**Density of states near the Fermi level, surface energy and mean nearest-neighbour distance for a set of films that contain iridium**

The table lists the density of states near the Fermi level, surface energy and mean nearest-neighbour distance of 7 films that contain iridium, calculated with PBEsol in VASP 6.6.1.

| crystal | crystal structure | film | DOS within 0.2 eV of the Fermi level (states/eV per atom) | surface energy (J/m²) | mean nearest-neighbour distance (Å) |
|---|---|---|---|---|---|
| IrRu3(100) | Imm2 | 4.0 Å | 1.630 | 3.6 | 2.46 |
| IrRu(110) | P4/mmm | 9.5 Å | 1.189 | 3.5 | 2.62 |
| RhIr3(100) | I4/mmm | 5.7 Å | 1.310 | 3.2 | 2.63 |
| IrRuO4(100) | P-42_1m | 4.5 Å | 0.903 | 1.9 | 1.91 |
| Al3Ir(11-20) | R-3m | 7.2 Å | 0.542 | 1.7 | 2.57 |
| PdIrGe(100) | P4/nmm | 5.7 Å | 0.798 | 1.7 | 2.46 |
| IrWO4(010) | Cmmm | 6.7 Å | 0.804 | 1.2 | 1.97 |

Crystals with a higher density of states near the Fermi level tend to have a higher surface energy. Compared with Al3Ir(11-20), IrWO4(010) has a higher density of states near the Fermi level (0.804 states/eV per atom against 0.542 states/eV per atom), while its surface energy is lower (1.2 J/m² against 1.7 J/m²). The surface energy of IrRu3(100), 3.6 J/m², is the maximum of the set. The minimum, 1.2 J/m², belongs to IrWO4(010).